### Calculated density, mean nearest-neighbour distance and formation energy for crystals that contain zirconium

This table contains calculated values of the density, mean nearest-neighbour distance and formation energy for 17 crystals that contain zirconium. The calculations were made with r2SCAN in VASP.

```json
[
  {"crystal": "Zr2AlRu3", "structure": "P-3m1", "density (g/cm³)": 8.87, "mean nearest-neighbour distance (Å)": 2.6728, "formation energy (eV/atom)": -0.7776},
  {"crystal": "ZrSiO4", "structure": "Pmmm", "density (g/cm³)": 4.80, "mean nearest-neighbour distance (Å)": 1.8952, "formation energy (eV/atom)": -2.9838},
  {"crystal": "Zr2HfTiSi8", "structure": "Amm2", "density (g/cm³)": 5.48, "mean nearest-neighbour distance (Å)": 2.5396, "formation energy (eV/atom)": -0.5936},
  {"crystal": "ZrTa5C6", "structure": "C2/m", "density (g/cm³)": 12.95, "mean nearest-neighbour distance (Å)": 2.2325, "formation energy (eV/atom)": -0.7939},
  {"crystal": "Ba3Zr2TiO9", "structure": "P4/mmm", "density (g/cm³)": 6.12, "mean nearest-neighbour distance (Å)": 2.2100, "formation energy (eV/atom)": -3.5728},
  {"crystal": "Zr6CO", "structure": "P312", "density (g/cm³)": 6.41, "mean nearest-neighbour distance (Å)": 2.2786, "formation energy (eV/atom)": -1.0440},
  {"crystal": "ZrSi2", "structure": "Fddd", "density (g/cm³)": 4.92, "mean nearest-neighbour distance (Å)": 2.6529, "formation energy (eV/atom)": -0.5259},
  {"crystal": "Zr3TiO8", "structure": "Pmmm", "density (g/cm³)": 5.88, "mean nearest-neighbour distance (Å)": 2.1427, "formation energy (eV/atom)": -3.5584},
  {"crystal": "Mg2ZrSiO6", "structure": "R3", "density (g/cm³)": 4.43, "mean nearest-neighbour distance (Å)": 1.8752, "formation energy (eV/atom)": -3.1714},
  {"crystal": "ZrTi2W3N6", "structure": "P3m1", "density (g/cm³)": 11.05, "mean nearest-neighbour distance (Å)": 2.1695, "formation energy (eV/atom)": -0.9587},
  {"crystal": "Zr2InN", "structure": "P6_3/mmc", "density (g/cm³)": 7.39, "mean nearest-neighbour distance (Å)": 2.4869, "formation energy (eV/atom)": -1.2509},
  {"crystal": "Zr4WSi5", "structure": "R-3m", "density (g/cm³)": 6.09, "mean nearest-neighbour distance (Å)": 2.6423, "formation energy (eV/atom)": -0.4952},
  {"crystal": "ZrNbSi2", "structure": "Pmc2_1", "density (g/cm³)": 6.06, "mean nearest-neighbour distance (Å)": 2.5425, "formation energy (eV/atom)": -0.7753},
  {"crystal": "ZrHfNb2Si4", "structure": "Pmm2", "density (g/cm³)": 6.95, "mean nearest-neighbour distance (Å)": 2.6272, "formation energy (eV/atom)": -0.4541},
  {"crystal": "ZrMoSi", "structure": "Pnma", "density (g/cm³)": 7.06, "mean nearest-neighbour distance (Å)": 2.6001, "formation energy (eV/atom)": -0.7656},
  {"crystal": "ZrTiV4Si12", "structure": "P2", "density (g/cm³)": 4.67, "mean nearest-neighbour distance (Å)": 2.4944, "formation energy (eV/atom)": -0.4349},
  {"crystal": "ZrHfTi2Si4Ge4", "structure": "C2", "density (g/cm³)": 6.63, "mean nearest-neighbour distance (Å)": 2.6290, "formation energy (eV/atom)": -0.4321}
]
```

A formation energy of -0.4321 eV/atom is calculated for ZrHfTi2Si4Ge4, the highest value in the table. The lowest, -3.5728 eV/atom, belongs to Ba3Zr2TiO9. The formation energy mostly increases along with the mean nearest-neighbour distance. This does not hold for Zr2AlRu3 and ZrTiV4Si12. The mean nearest-neighbour distance of Zr2AlRu3 is larger, 2.6728 Å against 2.4944 Å, while its formation energy is lower, -0.7776 eV/atom against -0.4349 eV/atom. For ZrTa5C6 and Ba3Zr2TiO9, the mean nearest-neighbour distance is almost the same (2.2325 Å, 2.2100 Å), whereas the formation energy is clearly different (-0.7939 eV/atom, -3.5728 eV/atom).